### Calculated band gap, density and shortest interatomic distance, crystals of two elements

I computed band gap, density and shortest interatomic distance for 8 crystals of two elements with PBE+D3(BJ), using the unnamed code. The results are in the table.

<table>
<tr><th>crystal</th><th>structure</th><th>band gap (eV)</th><th>density (g/cm³)</th><th>shortest distance (Å)</th></tr>
<tr><td>ScCl3</td><td>R-3</td><td>3.67</td><td>2.44</td><td>2.489</td></tr>
<tr><td>GaS</td><td>P6_3/mmc</td><td>1.56</td><td>3.92</td><td>2.341</td></tr>
<tr><td>GeS</td><td>GeS type</td><td>1.24</td><td>4.07</td><td>2.462</td></tr>
<tr><td>GaSe</td><td>R3m</td><td>0.81</td><td>5.05</td><td>2.444</td></tr>
<tr><td>Re2B</td><td>P4/nmm</td><td>0.00</td><td>17.36</td><td>2.151</td></tr>
<tr><td>PtSe2</td><td>CdI2 type</td><td>0.00</td><td>9.87</td><td>2.526</td></tr>
<tr><td>Zr2C</td><td>P4/nmm</td><td>0.00</td><td>7.20</td><td>2.478</td></tr>
<tr><td>TaS2</td><td>CdI2 type</td><td>0.00</td><td>7.33</td><td>2.466</td></tr>
</table>

Crystals with a higher density mostly have a smaller band gap.